# A table of volume per atom and density for crystals that contain tantalum

We calculated the volume per atom and density of 10 crystals that contain tantalum with PBE+rVV10L, using VASP, and collected the results in the table below. The mean atomic mass is set by the formula alone, not by the calculations. Some of these crystals exist only on paper. Whether the others can all be made is not something these calculations show.

```
crystal,mean atomic mass (u),volume per atom (Å³),density (g/cm³)
Ta2Re3 (R-3m),184.1,16.0,19.054
Ta2W3 (R-3m),182.7,16.8,18.104
TaNb3Bi4 (Pmm2),161.9,23.1,11.646
TaW2Mo (P4/mmm),161.1,16.4,16.330
Ta3Si (Pm-3n),142.7,16.7,14.168
TaCu (P4/mmm),122.2,15.0,13.531
TaP (WC type),106.0,15.8,11.119
Ta4Nb2C3N3 (P-62m),82.3,11.2,12.219
LuTaN2F2 (P-4m2),70.3,12.0,9.771
TaWMo2Si8 (Cmm2),65.1,13.8,7.830
```

- Ordering the crystals by rising mean atomic mass puts them roughly in order of rising density too.
- Compare TaNb3Bi4 and Ta3Si. The mean atomic mass is 161.9 u for TaNb3Bi4 and 142.7 u for Ta3Si, so TaNb3Bi4 has the higher mean atomic mass. Still, its density of 11.646 g/cm³ is lower than the 14.168 g/cm³ of Ta3Si.
- The volume per atom explains it. For TaNb3Bi4 it is 23.1 Å³, for Ta3Si only 16.7 Å³, so TaNb3Bi4 ends up less dense despite its heavier atoms.
- The highest density belongs to Ta2Re3 (19.054 g/cm³), the lowest density to TaWMo2Si8 (7.830 g/cm³).
- TaNb3Bi4 and TaW2Mo have nearly the same mean atomic mass (161.9 u and 161.1 u) but clearly different density (11.646 g/cm³ and 16.330 g/cm³).